### Calculated minimum optical phonon frequency, band gap and volume per atom of crystals that contain aluminium

We consider 11 crystals that contain aluminium. Their minimum optical phonon frequency, band gap and volume per atom, given in the table, are results of PBE+D3 calculations carried out in SIESTA.

```json
[
  {"crystal": "Al2PN", "structure": "R3m", "min. optical phonon at Γ (cm⁻¹)": 152, "band gap (eV)": 0.000, "volume per atom (Å³)": 15.206},
  {"crystal": "LaAlSi", "structure": "I4_1md", "min. optical phonon at Γ (cm⁻¹)": 108, "band gap (eV)": 0.000, "volume per atom (Å³)": 22.412},
  {"crystal": "Al5P4N", "structure": "Imm2", "min. optical phonon at Γ (cm⁻¹)": 108, "band gap (eV)": 0.562, "volume per atom (Å³)": 18.262},
  {"crystal": "Al2BAsP2", "structure": "I-4m2", "min. optical phonon at Γ (cm⁻¹)": 98, "band gap (eV)": 0.731, "volume per atom (Å³)": 18.324},
  {"crystal": "Al3As2P", "structure": "Imm2", "min. optical phonon at Γ (cm⁻¹)": 95, "band gap (eV)": 1.474, "volume per atom (Å³)": 22.457},
  {"crystal": "Al2GaAsP2", "structure": "I-4m2", "min. optical phonon at Γ (cm⁻¹)": 93, "band gap (eV)": 1.582, "volume per atom (Å³)": 21.626},
  {"crystal": "Al2AsP", "structure": "R3m", "min. optical phonon at Γ (cm⁻¹)": 88, "band gap (eV)": 1.413, "volume per atom (Å³)": 22.107},
  {"crystal": "Al2InAsP2", "structure": "I-4m2", "min. optical phonon at Γ (cm⁻¹)": 77, "band gap (eV)": 1.578, "volume per atom (Å³)": 23.315},
  {"crystal": "AlGaIn2Sb4", "structure": "Cm", "min. optical phonon at Γ (cm⁻¹)": 37, "band gap (eV)": 0.000, "volume per atom (Å³)": 32.754},
  {"crystal": "Al2GaIn2Sb5", "structure": "R3m", "min. optical phonon at Γ (cm⁻¹)": 28, "band gap (eV)": 0.000, "volume per atom (Å³)": 32.305},
  {"crystal": "Al2SeS", "structure": "P-6m2", "min. optical phonon at Γ (cm⁻¹)": 24, "band gap (eV)": 1.333, "volume per atom (Å³)": 23.826}
]
```

In most cases, the crystals whose minimum optical phonon frequency is higher are those whose volume per atom is smaller. The tendency does not hold in every case. Compare LaAlSi and Al2GaAsP2: the former has the higher minimum optical phonon frequency (108 cm⁻¹ against 93 cm⁻¹), but its volume per atom is larger (22.412 Å³ against 21.626 Å³). The minimum optical phonon frequency ranges from 24 cm⁻¹ for Al2SeS to 152 cm⁻¹ for Al2PN.

The band gaps obtained with PBE+D3 usually fall below the measured values. It should be borne in mind that calculations of this kind do not show whether all of these crystals can be made. Some of them exist only on paper.